# A table of maximum gap near the Fermi level and maximum atomic spin moment for point defects in crystals that contain bismuth

In this example we look at 10 point defects in crystals that contain bismuth. For each of them the table gives the maximum gap near the Fermi level and maximum atomic spin moment, all calculated with r2SCAN using the unnamed code. It is important to know that the atomic positions and cell shapes came from an earlier relaxation with PBE.

```
crystal     crystal structure                                                                defect  max. gap near the Fermi level (eV)  max. spin moment of an atom (μB)
Mg6BiSbAs2                 C2                            As vacancy (site 1 of 2), cell of 29 atoms                                0.21                             0.071
BiFeO3                    R3c                                          Bi vacancy, cell of 29 atoms                                0.60                             3.719
FeBiSO2                  P4mm                                   Fe-on-Bi antisite, cell of 30 atoms                                1.01                             3.771
AgBiP2S6                    –                                     Pb-doped, sheet, cell of 30 atoms                                1.04                             0.072
KBiTe2                   R-3m  As-doped, −0.8% biaxial strain in the (0001) plane, cell of 28 atoms                                1.30                             0.170
InBiSe3                     –                                     Ca-doped, sheet, cell of 35 atoms                                1.51                             0.057
BiVO4                    Pbcn                             O vacancy (2-fold site), cell of 47 atoms                                1.95                             0.711
Ti4Bi2O11                C2/m                                            Pb-doped, cell of 34 atoms                                2.12                             0.146
Al4Bi2O9                 Pbam                            Al vacancy (6-fold site), cell of 29 atoms                                2.42                             0.506
NaTi2BiO6                C2/m                                             F-doped, cell of 30 atoms                                2.53                             0.117
```

It is worth checking whether the maximum gap near the Fermi level and the maximum atomic spin moment are related, but in this table there is no clear connection between them. Reading down the column, we find that the maximum atomic spin moment is largest for the Fe-on-Bi antisite in FeBiSO2, at 3.771 μB, and smallest for Ca-doped InBiSe3, at 0.057 μB.